For this entry we calculated the densities of 15 crystals that contain titanium, using PBE as implemented in VASP. Unlike the other columns, the mean atomic mass is simply worked out from the formula.

```
crystal          structure  density (g/cm³)  mean atomic mass (u)
LaTiH3              P4/mmm             4.43                    38
TiGa3Se2            P6/mmm             3.42                    69
TiCl2F                Cmm2             3.22                    34
TiAl3Ni2                P1             5.06                    41
TiMnS2               P-4m2             3.39                    42
Ho4Ti                P-62m             6.55                   142
TiSe3               P4/mmm             5.59                    71
TiH6                 Fm-3m             2.32                     8
Ti4W                I4/mmm             7.38                    75
Ti2C                 P-4m2             4.52                    36
TiOs3                Fm-3m            17.34                   155
Mg3TiN3           P6_3/mmc             2.80                    23
CaTiSe3   cubic perovskite             4.33                    65
Zr2TiH6              Fm-3m             4.98                    26
TiC3              P6_3/mmc             3.51                    21
```

The highest density belongs to TiOs3, with 17.34 g/cm³, and the lowest density to TiH6, with 2.32 g/cm³. If you sort by mean atomic mass, you will see the density climb along with it for most of the crystals, though not for every one. Take TiGa3Se2 (mean atomic mass 69 u, density 3.42 g/cm³) and Zr2TiH6 (mean atomic mass 26 u, density 4.98 g/cm³). The first has the higher mean atomic mass, but its density is lower, which goes against the trend. Although the atoms of TiGa3Se2 are heavier, it is the less dense of the two because they take up more room, with a volume per atom of 33.53 Å³ against 8.76 Å³ for Zr2TiH6. Density is the mean atomic mass divided by the volume per atom, so this fully accounts for it. Expect PBE to give volumes slightly above the measured ones, and densities slightly below.